**Values of density of states near the Fermi level, mean nearest-neighbour distance and formation energy calculated for crystals of four elements**

The density of states near the Fermi level, mean nearest-neighbour distance and formation energy reported here for 10 crystals of four elements are calculated values. They were obtained with Quantum ESPRESSO, using PBE.

| crystal | structure | DOS within 0.2 eV of the Fermi level (states/eV per atom) | mean nearest-neighbour distance (Å) | formation energy (eV/atom) |
|---|---|---|---|---|
| Zr2Ti2NbN5 | C2/m | 0.40 | 2.14 | -1.5785 |
| Ni3PtSi2Ge2 | Pm | 0.34 | 2.36 | -0.4343 |
| BeGeAsP | R3m | 0.08 | 2.26 | -0.1539 |
| HfTi3CN3 | R3m | 0.37 | 2.16 | -1.5275 |
| YBe2BrN2 | P-6m2 | 0.34 | 2.05 | -0.7891 |
| ZrHfTiN3 | Imm2 | 0.40 | 2.21 | -1.7139 |
| LaTi2BiO6 | R32 | 0.45 | 2.10 | -2.6080 |
| CuPbPF | P4/mmm | 0.24 | 2.30 | -0.5808 |
| Y2Ni3AsCl | R3m | 0.59 | 2.47 | -0.5609 |
| CoNiSi2Bi2 | R3m | 0.53 | 2.48 | 0.1970 |

The largest mean nearest-neighbour distance in the table is found for CoNiSi2Bi2, at 2.48 Å, and the smallest for YBe2BrN2, at 2.05 Å. Where the formation energy is higher, the mean nearest-neighbour distance is mostly larger too. This trend is not followed by YBe2BrN2 and ZrHfTiN3. For YBe2BrN2, the formation energy is -0.7891 eV/atom and the mean nearest-neighbour distance is 2.05 Å, while for ZrHfTiN3 they are -1.7139 eV/atom and 2.21 Å. Thus the formation energy of YBe2BrN2 is higher, but its mean nearest-neighbour distance is smaller. A further exception is found for BeGeAsP and Y2Ni3AsCl: BeGeAsP has the higher formation energy of the two (-0.1539 eV/atom against -0.5609 eV/atom), yet its mean nearest-neighbour distance (2.26 Å) is smaller than that of Y2Ni3AsCl (2.47 Å).